The following table gives density and volume per atom for 9 crystals that contain lithium. The values were obtained from PET-MAD-S 1.6 calculations performed with UPET 0.3.1. Unlike the other columns, the mean atomic mass is determined by the formula alone.

```
crystal,structure,density (g/cm³),volume per atom (Å³),mean atomic mass (u)
Li3Zn,I4/mmm,2.172,16.5,22
Li3Sb,Fm-3m,3.391,17.5,36
Cs3RbLi2In2Cl12,R3m,3.436,27.9,58
LiMg2Ag,Heusler,3.746,18.1,41
Li2SnO3,Cmc2_1,4.186,11.9,30
LiIn2Rh,Heusler,8.372,16.8,85
LiZnN,P4/nmm,4.705,10.2,29
Li2AuSb,F-43m,7.876,17.5,83
LiAg3Cl4,C2/m,4.799,20.4,59
```

In terms of density, LiIn2Rh (8.372 g/cm³) and Li3Zn (2.172 g/cm³) mark the two ends of the range. Crystals with a higher mean atomic mass tend to have a higher density as well. The tendency does not hold for Cs3RbLi2In2Cl12 and LiZnN. Although Cs3RbLi2In2Cl12 has a higher mean atomic mass (58 u, against 29 u for LiZnN), its density of 3.436 g/cm³ is lower than the 4.705 g/cm³ of LiZnN. Density is the mean atomic mass divided by the volume per atom. For Cs3RbLi2In2Cl12, the heavier atoms are outweighed by a larger volume per atom, 27.9 Å³ compared with 10.2 Å³ for LiZnN, and Cs3RbLi2In2Cl12 is therefore the less dense crystal.